The following table contains calculated maximum gap near the Fermi level and maximum atomic spin moment for 16 point defects in crystals that contain oxygen. All calculations used PBEsol and were run in VASP.

| crystal | crystal structure | defect | max. gap near the Fermi level (eV) | max. spin moment of an atom (μB) |
|---|---|---|---|---|
| AlFeBi2O6 | R3 | Bi vacancy (site 2 of 2), cell of 39 atoms | 0.36 | 3.69 |
| Cs2NiO2 | I4/mmm | Ga-doped, cell of 25 atoms | 0.93 | 1.09 |
| MgZnO2 | Cm | 11.1% Cu | 1.01 | 0.58 |
| Ga3InO6 | Cm | 5.56% N | 0.90 | 0.56 |
| Hf2GeSnO6 | – | Nb-doped, sheet, cell of 30 atoms | 2.22 | 0.55 |
| Ca4Al6O13 | I-43m | 3.85% N | 2.18 | 0.54 |
| SnSiO4 | P-42_1m | Si vacancy, cell of 23 atoms | 2.10 | 0.53 |
| Rb3NbO8 | I-42m | N-doped, cell of 24 atoms | 1.33 | 0.44 |
| MgScGaO4 | Imma | Mg vacancy, cell of 27 atoms | 2.80 | 0.41 |
| ScGaSiGeO7 | P1 | B-doped, cell of 44 atoms | 3.34 | 0.39 |
| Al3GaO6 | R3 | Al vacancy (site 3 of 3), cell of 39 atoms | 4.52 | 0.34 |
| Mg2Zn3CdO6 | R3 | Zn vacancy, cell of 23 atoms | 1.37 | 0.34 |
| CO2 | P4_12_12 | Li interstitial, cell of 25 atoms | 3.06 | 0.24 |
| MgSe2O5 | Pbcn | In-doped, cell of 32 atoms | 2.53 | 0.23 |
| GeO2 | P3_221 | 11.1% Bi | 1.91 | 0.19 |
| Ba4Nb2O9 | P6_3/m | Zr-doped, cell of 30 atoms | 3.69 | 0.14 |

In most cases, a crystal whose maximum gap near the Fermi level is larger has a maximum atomic spin moment that is smaller. The Mg vacancy in MgScGaO4 and GeO2 with 11.1% Bi provide a counterexample. The maximum gap near the Fermi level of the Mg vacancy in MgScGaO4 is larger (2.80 eV against 1.91 eV), but the maximum atomic spin moment of the Mg vacancy in MgScGaO4 is larger (0.41 μB against 0.19 μB).

Nb-doped Hf2GeSnO6 and the Zn vacancy in Mg2Zn3CdO6 also run counter to the trend: although the maximum gap near the Fermi level of Nb-doped Hf2GeSnO6 is larger (2.22 eV compared with 1.37 eV), its maximum atomic spin moment, at 0.55 μB, is larger than that of the Zn vacancy in Mg2Zn3CdO6, at 0.34 μB. Of the crystals listed, 4 contain gallium. Their maximum gap near the Fermi level averages 2.89 eV, whereas the remaining crystals average 1.89 eV.